Gap between filled and empty levels and maximum atomic spin moment of point defects in crystals that contain oxygen

For 10 point defects in crystals that contain oxygen, the table gives the gap between filled and empty levels and maximum atomic spin moment as calculated with HSE06 in the unnamed code.

```
crystal,crystal structure,defect,gap between filled and empty levels (eV),max. spin moment of an atom (μB)
GeO2,P4_2/mnm,"Na-doped, cell of 48 atoms",0.04,0.6
InGaZnO4,R3m,"Li-doped, cell of 49 atoms",0.28,0.4
HfNb3O6,R-3,"Ta-doped, cell of 40 atoms",0.48,0.1
Ta2O5,Cmmm,"Pd-doped, cell of 28 atoms",0.74,0.4
BaAl2O4,P6_322,25% Pb,0.91,0.2
Y2O3,P-3m1,5.56% As,1.26,0.4
HfO2,P4_2/nmc,"Re-doped, cell of 48 atoms",1.92,0.6
La2MgHfO6,P2_1/c,8.33% N,2.10,0.7
Ca2VO3,C2/m,"Cr-doped, cell of 48 atoms",2.92,3.4
MgTi2O5,Cmcm,"V-doped, cell of 48 atoms",3.43,0.8
```

For the maximum atomic spin moment, the extremes are Cr-doped Ca2VO3 at 3.4 μB and Ta-doped HfNb3O6 at 0.1 μB. A larger maximum atomic spin moment mostly goes with a larger gap between filled and empty levels in this table. Compare Na-doped GeO2 with BaAl2O4 with 25% Pb. The maximum atomic spin moment of Na-doped GeO2 is larger (0.6 μB against 0.2 μB), while its gap between filled and empty levels is smaller (0.04 eV against 0.91 eV).